Band gaps calculated for crystals of space group Amm2 that contain oxygen

Calculations with PBE in CP2K provided the band gaps of the 10 crystals of space group Amm2 that contain oxygen listed here. The structures used here had been relaxed with PBEsol in a previous step. The mean atomic mass is derived from the composition and does not depend on the calculations.

\begin{tabular}{lrr}
\hline
crystal & band gap (eV) & mean atomic mass (u) \\
\hline
ZrHfPb2O6 & 2.179 & 78 \\
HfTiPb2O6 & 2.288 & 74 \\
NbInPb2O6 & 2.790 & 72 \\
MoPbSeO3 & 0.000 & 72 \\
KHf2BiO6 & 3.596 & 70 \\
NaHf2BiO6 & 3.287 & 68 \\
Ba2ScNbO6 & 1.427 & 51 \\
VWO5 & 0.000 & 45 \\
LiTiWO5 & 0.000 & 40 \\
Mg2CrSeO8 & 2.634 & 26 \\
\hline
\end{tabular}

The 4 crystals that contain hafnium have a mean band gap of 2.837 eV. For the others, the mean is 1.142 eV. A plot of the mean atomic mass against the band gap would show no clear trend for this set.

Calculations of this kind cannot tell whether each of these crystals can be prepared, and some of them exist only on paper.